**Calculated surface energy, mean nearest-neighbour distance and work function for films with (110) faces that contain nitrogen**

The table lists the surface energy, mean nearest-neighbour distance and work function of 8 films with (110) faces that contain nitrogen, calculated with LDA in VASP 6.6.1.

```
crystal        crystal structure   film  surface energy (J/m²)  mean nearest-neighbour distance (Å)  work function (eV)
HfTi2N2O(110)               I4mm  4.3 Å                  1.522                                 2.08               3.080
ScInN2(110)               P4/mmm  6.8 Å                  1.189                                 2.21               4.115
TiN(110)               rock salt  5.9 Å                  3.295                                 1.98               3.614
LaLuN2(110)               P4/mmm  7.5 Å                  0.717                                 2.35               2.902
ZrN(110)               rock salt  8.0 Å                  3.138                                 2.17               3.232
VN(110)              zinc blende  7.7 Å                  1.985                                 1.82               4.811
HfTiN2(110)               P4/mmm  4.3 Å                  1.782                                 2.09               3.037
CuAsN2(110)                I-42d  8.0 Å                  1.179                                 1.82               5.421
```

As a rule, a larger work function goes with a smaller mean nearest-neighbour distance, though not in every case. ScInN2(110) and HfTi2N2O(110) run against this tendency. Although the work function of ScInN2(110) is larger, 4.115 eV as against 3.080 eV, its mean nearest-neighbour distance (2.21 Å) is larger than that of HfTi2N2O(110) (2.08 Å). No crystal in the table exceeds the work function of CuAsN2(110), which is 5.421 eV, and none falls below that of LaLuN2(110), which is 2.902 eV. Among the 3 crystals that contain titanium, the work function averages 3.244 eV, and among the others it averages 4.096 eV.